We report calculated maximum gap near the Fermi level and substitution energy for 11 point defects in crystals that contain tungsten. Calculations used r2SCAN+rVV10 in VASP 6.6.1.

| crystal | crystal structure | defect | max. gap near the Fermi level (eV) | substitution energy (eV) |
|---|---|---|---|---|
| WSeS | P-6m2 | Sb-doped, cell of 24 atoms | 0.94 | 2.7 |
| WMoTeSe3 | Cm | Sb-doped, cell of 24 atoms | 0.92 | 2.1 |
| WMo2Te4Se2 | P3m1 | S-doped, cell of 63 atoms | 0.70 | -1.2 |
| WSe2 | P6_3/mmc | Hf-doped, cell of 24 atoms | 0.69 | -1.1 |
| WMo3Te7Se | P3m1 | Cr-doped, cell of 48 atoms | 0.64 | 1.1 |
| WMoTe2Se2 | P3m1 | S-doped, cell of 36 atoms | 0.53 | -0.4 |
| W2Mo2Te5Se2S | Cm | As-doped, cell of 24 atoms | 0.51 | 0.6 |
| WMoTe4 | Cm | Cr-doped, cell of 36 atoms | 0.42 | 0.0 |
| WTe2 | P6_3/mmc | Sn-doped, cell of 24 atoms | 0.38 | 2.4 |
| WMo3Te5S3 | Cm | Cl-doped, cell of 24 atoms | 0.34 | 1.0 |
| W2Te2SeS | P3m1 | Cl-doped, cell of 24 atoms | 0.32 | 0.1 |

The maximum gap near the Fermi level ranges from 0.32 eV for Cl-doped W2Te2SeS to 0.94 eV for Sb-doped WSeS. Substitution energy varies independently of maximum gap near the Fermi level across the listed crystals, as far as the table shows.